## The outward shift of the neighbours, defect formation energy and maximum shift of a host atom of point defects in crystals that contain molybdenum

The table below lists the outward shift of the neighbours, defect formation energy and maximum shift of a host atom of 15 point defects in crystals that contain molybdenum, all calculated with r2SCAN in VASP.

| crystal | crystal structure | defect | mean outward shift of neighbours (Å) | defect formation energy (eV) | max. shift of a host atom (Å) |
|---|---|---|---|---|---|
| W4MoSi10 | Immm | Mo-on-W antisite (site 1 of 2), cell of 30 atoms | 0.00 | -0.482 | 0.00 |
| MoSiC2 | R3m | C-on-Mo antisite, cell of 28 atoms | -0.22 | 1.900 | 0.34 |
| TaWMo2N4 | P2/m | Ta vacancy, cell of 31 atoms | 0.00 | 1.466 | 0.13 |
| TaMoCN | P3m1 | C-on-N antisite (next to 6 Ta), cell of 32 atoms | 0.00 | 1.892 | 0.03 |
| AlFe2Mo | I4/mmm | Al-on-Mo antisite, cell of 32 atoms | 0.01 | -0.255 | 0.01 |
| WMo3Si4Ge4 | P4mm | Si vacancy (next to 4 Ge, 5 Mo and 1 Si), cell of 23 atoms | -0.01 | 2.458 | 0.15 |
| TaWMo | I4mm | Mo-on-W antisite, cell of 27 atoms | 0.00 | -0.083 | 0.01 |
| Hf2Mo2C3 | R3m | C vacancy (site 1 of 3), cell of 27 atoms | -0.05 | 2.054 | 0.17 |
| TaMo | R-3m | Mo-on-Ta antisite (next to 2 Mo and 6 Ta), cell of 32 atoms | -0.03 | -0.224 | 0.03 |
| AlWMo2 | Heusler | Mo-on-Al antisite, cell of 32 atoms | -0.04 | -0.155 | 0.05 |
| TaMoN2 | P-3m1 | Ta vacancy, cell of 35 atoms | 0.02 | 1.289 | 0.12 |
| WMoSi2Ge2 | P4mm | Ge-on-Si antisite (next to 5 Ge, 4 Mo and 1 W), cell of 24 atoms | 0.02 | 0.539 | 0.02 |
| TaNbAl12Mo2 | Pmmm | Al vacancy (site 2 of 6), cell of 31 atoms | -0.04 | 1.093 | 0.09 |
| MoSi2C3 | P3m1 | Mo vacancy (site 1 of 2), cell of 47 atoms | 0.14 | 2.752 | 0.21 |
| TiMoN2 | P3m1 | N vacancy (site 2 of 4), cell of 31 atoms | 0.01 | 2.040 | 0.05 |

Broadly, where the maximum shift of a host atom is larger, the defect formation energy is higher too. One departure concerns the C-on-Mo antisite in MoSiC2 and the Si vacancy in WMo3Si4Ge4. With 0.34 Å, the C-on-Mo antisite in MoSiC2 has a larger maximum shift of a host atom than the Si vacancy in WMo3Si4Ge4 with 0.15 Å, but its defect formation energy is lower: 1.900 eV compared with 2.458 eV. Each defect is neutral, and its energy is defined for atoms exchanged with the pure elements.